# Calculated formation energy and density of states near the Fermi level for crystals that contain thallium

The table lists the formation energy and density of states near the Fermi level of 12 crystals that contain thallium, calculated with PBEsol in SIESTA. The mean atomic mass requires no calculation, since it is fixed by the chemical formula.

```
crystal     structure  mean atomic mass (u)  formation energy (eV/atom)  DOS within 0.2 eV of the Fermi level (states/eV per atom)
TlAuTe2         I-4m2                 164.1                       0.082                                                      0.507
TlBi2          P6/mmm                 207.4                      −0.040                                                      0.470
Tl4Bi3Sb       I4/mmm                 195.8                      −0.017                                                      0.465
MgTlGe         P6_3mc                 100.4                       0.104                                                      0.448
LuYTl6         P4/mmm                 186.3                      −0.235                                                      0.447
TlCu2Se2       I4/mmm                  97.9                      −0.185                                                      0.444
TlAuGe         P6_3mc                 158.0                       0.147                                                      0.443
ZnTlGe         P6_3mc                 114.1                       0.291                                                      0.429
Tl4NiPtH4      P4/mmm                 107.5                       0.171                                                      0.238
Mg4TlSb          R-3m                  70.6                      −0.137                                                      0.197
LiTlGe         P6_3mc                  94.6                      −0.063                                                      0.187
Cs2TlAgCl6     P4/mmm                  79.1                      −1.418                                                      0.135
```

A higher density of states near the Fermi level generally goes with a higher mean atomic mass in this set. MgTlGe and TlAuGe run counter to this trend. The density of states near the Fermi level is 0.448 states/eV per atom for MgTlGe and 0.443 states/eV per atom for TlAuGe, whereas the mean atomic mass is 100.4 u and 158.0 u, so that the mean atomic mass of MgTlGe is lower despite its higher density of states near the Fermi level. Another exception is found in TlAuTe2 relative to Tl4Bi3Sb: the density of states near the Fermi level is higher for TlAuTe2 (0.507 states/eV per atom versus 0.465 states/eV per atom), whereas the mean atomic mass is lower for TlAuTe2 (164.1 u versus 195.8 u). TlAuTe2 has the highest density of states near the Fermi level in the table (0.507 states/eV per atom), and Cs2TlAgCl6 the lowest density of states near the Fermi level (0.135 states/eV per atom).